# Point defects in crystals that contain zinc: outward shift of the neighbours and defect formation energy

MACE was used with MACE-MPA-0 for all entries. The table holds outward shift of the neighbours and defect formation energy. It covers 15 point defects in crystals that contain zinc.

| crystal | crystal structure | defect | mean outward shift of neighbours (Å) | defect formation energy (eV) |
|---|---|---|---|---|
| Zn2SeS | P3m1 | Se-on-S antisite (site 2 of 3), cell of 48 atoms | 0.081 | 0.170 |
| Zn3In2O6 | R3m | O vacancy (site 6 of 6), cell of 32 atoms | 0.165 | 4.182 |
| Zn2Cd3O5 | R-3m | Cd vacancy (site 1 of 2), cell of 29 atoms | 0.184 | 2.412 |
| Mg2ZnCdO4 | Pm | O vacancy (next to 1 Cd, 1 Mg and 2 Zn), cell of 31 atoms | 0.016 | 3.865 |
| Zn3Cd3Se2S4 | P3m1 | S-on-Se antisite (next to 1 Cd and 3 Zn), cell of 36 atoms | -0.090 | -0.069 |
| ZnSiO3 | R32 | Si vacancy, cell of 39 atoms | 0.241 | 10.370 |
| ZnGeO3 | R-3 | Zn-on-Ge antisite, cell of 40 atoms | 0.130 | 3.491 |
| Mg2Zn3O5 | R3m | Zn-on-Mg antisite (site 2 of 2), cell of 30 atoms | 0.021 | 2.282 |
| MgZnGe2O6 | R3 | Zn-on-Ge antisite (site 1 of 2), cell of 40 atoms | 0.128 | 3.582 |
| Mg3Zn5O8 | Imm2 | O vacancy (site 4 of 4), cell of 31 atoms | -0.152 | 4.600 |
| InGaZnO4 | R3m | In-on-Ga antisite, cell of 28 atoms | 0.129 | 1.260 |
| Zn2CdTe3 | P3m1 | Zn vacancy (site 2 of 2), cell of 23 atoms | -0.118 | 1.633 |
| MgZn5O6 | P3m1 | Mg-on-Zn antisite (site 1 of 5), cell of 36 atoms | -0.020 | -2.411 |
| Zn2Al3InO8 | Cm | O vacancy (site 5 of 8), cell of 27 atoms | -0.095 | 4.850 |
| Sc2ZnO4 | R3m | O vacancy (next to 3 Sc), cell of 27 atoms | -0.048 | 6.624 |

The Si vacancy in ZnSiO3 has the largest outward shift of the neighbours in the table, at 0.241 Å. The O vacancy in Mg3Zn5O8 has the smallest, at -0.152 Å. Sort the crystals by outward shift of the neighbours. The defect formation energy then shows no clear order.

Two conventions apply. The defects are neutral. Atoms are exchanged with the pure elements.